The table gives calculated product of resistivity and mean free path, density of states near the Fermi level, mean nearest-neighbour distance and Drude plasma energy for 6 crystals that contain ruthenium. The calculations were done in VASP at the PBE level.

```
crystal    structure  resistivity × mean free path (×10⁻¹⁶ Ω m²)  DOS within 0.2 eV of the Fermi level (states/eV per atom)  mean nearest-neighbour distance (Å)  Drude plasma energy (eV)
RhRu            C2/m                                       4.197                                                      1.184                                2.675                       8.4
NiIrRu          P3m1                                       4.855                                                      1.399                                2.608                       6.9
NiIrRu2        P-6m2                                       5.843                                                      1.123                                2.602                       6.2
Al2NiRu      Heusler                                      12.946                                                      0.410                                2.554                       4.8
Al3CoNiRu       P4mm                                      15.988                                                      0.414                                2.518                       4.0
YRu2P2        I4/mmm                                      16.303                                                      0.385                                2.502                       4.2
```

Most of the time, the crystals whose mean nearest-neighbour distance is larger are also the ones whose density of states near the Fermi level is higher. This does not hold for RhRu and NiIrRu, though: the mean nearest-neighbour distance of RhRu is larger (2.675 Å compared with 2.608 Å), yet its density of states near the Fermi level is lower than that of NiIrRu (1.184 states/eV per atom compared with 1.399 states/eV per atom).